Here we compare 9 crystals that contain hafnium. For each, the table gives the Fermi velocity and basal-plane Drude plasma energy. These were calculated with PBE, using GPAW 26.7.0.

| crystal | structure | mean Fermi velocity (×10⁵ m/s) | basal-plane Drude plasma energy (eV) |
|---|---|---|---|
| HfMoC | P3m1 | 2.09 | 2.30 |
| Hf2Zn | I4/mmm | 3.89 | 4.58 |
| HfNbGe2 | R-3m | 3.93 | 4.00 |
| HfTiC2 | R-3m | 5.82 | 3.52 |
| HfTaC2 | P-3m1 | 5.97 | 4.92 |
| HfNbC2 | R-3m | 6.26 | 5.52 |
| HfGa2 | P6/mmm | 6.74 | 4.32 |
| HfNbC2 | P4/mmm | 6.99 | 5.81 |
| HfC2 | P6/mmm | 8.86 | 8.75 |

HfC2 has the highest basal-plane Drude plasma energy here, 8.75 eV. HfMoC has the lowest, 2.30 eV. The Fermi velocity and the basal-plane Drude plasma energy tend to go together. A higher Fermi velocity mostly comes with a higher basal-plane Drude plasma energy. Compare HfTiC2 with Hf2Zn. The Fermi velocity of HfTiC2 is higher, 5.82 ×10⁵ m/s against 3.89 ×10⁵ m/s. But the basal-plane Drude plasma energy of HfTiC2 is lower, 3.52 eV against 4.58 eV.